## Computed band gaps of crystals of space group I4_1/amd

Collected below are the band gaps of 8 crystals of space group I4_1/amd, obtained from r2SCAN calculations carried out with the unnamed code. Before these calculations, all structures were relaxed with PBE. Strictly speaking, the mean atomic mass is not an outcome of the calculations but a consequence of the composition given by the formula.

```
crystal     band gap (eV)  mean atomic mass (u)
WB                  0.000                  97.3
BaSrAg4As4          0.000                  95.6
ErVO4               0.000                  47.0
CaMnSe2             1.698                  63.2
CaMnS2              1.714                  39.8
NaNdO2              1.982                  49.8
CaMnO2              2.340                  31.8
GdVO4               3.238                  45.4
```

Down the group, the band gap declines without interruption: CaMnO2 2.340 eV, CaMnS2 1.714 eV, CaMnSe2 1.698 eV. Crystals with a larger band gap tend to have a lower mean atomic mass. Counter to this trend, the band gap of CaMnSe2 (1.698 eV) is larger than that of ErVO4 (0.000 eV), and yet the mean atomic mass of CaMnSe2 (63.2 u) is higher than that of ErVO4 (47.0 u).